# Point defects in crystals that contain vanadium: distance to the site's neighbours and change in volume per atom

Here 13 point defects in crystals that contain vanadium are set side by side by their distance to the site's neighbours and change in volume per atom. Every value was computed with MACE-MPA-0 using MACE.

| crystal | crystal structure | defect | mean distance to neighbours (Å) | change in volume (%) |
|---|---|---|---|---|
| V3Pt | Pm-3n | Mo-doped, cell of 32 atoms | 2.820 | 0.72 |
| VAl3 | I4/mmm | 11.1% Ta | 2.771 | 0.99 |
| Ta3Nb2VC3 | P3m1 | Ti-doped, cell of 36 atoms | 2.148 | -0.20 |
| Mg2VO4 | spinel | 6.25% Cl | 2.326 | 4.62 |
| ScNb2VB4 | Amm2 | Ta-doped, cell of 32 atoms | 2.394 | 1.28 |
| VMoN2 | P-6m2 | Sn-doped, cell of 32 atoms | 2.259 | 1.56 |
| Zr3VC4 | Pm-3m | Ti-doped, cell of 32 atoms | 2.350 | 0.71 |
| Sr3V2O8 | R-3m | 12.5% Sn | 1.955 | 1.43 |
| VCu3S4 | P-43m | Sn-doped, cell of 32 atoms | 2.417 | 2.85 |
| V2N3 | P-3m1 | Mo-doped, cell of 35 atoms | 2.071 | 1.10 |
| Lu2NbVO8 | I-4 | Ti-doped, cell of 24 atoms | 2.239 | -3.24 |
| V3Ga | Pm-3n | 25% Hg | 2.777 | 2.78 |
| VIr | P4/mmm | Mo-doped, cell of 32 atoms | 2.714 | 0.69 |

The change in volume per atom and the distance to the site's neighbours show no clear connection in this table. Sr3V2O8 with 12.5% Sn has the smallest distance to the site's neighbours in the table (1.955 Å), and Mo-doped V3Pt the largest (2.820 Å).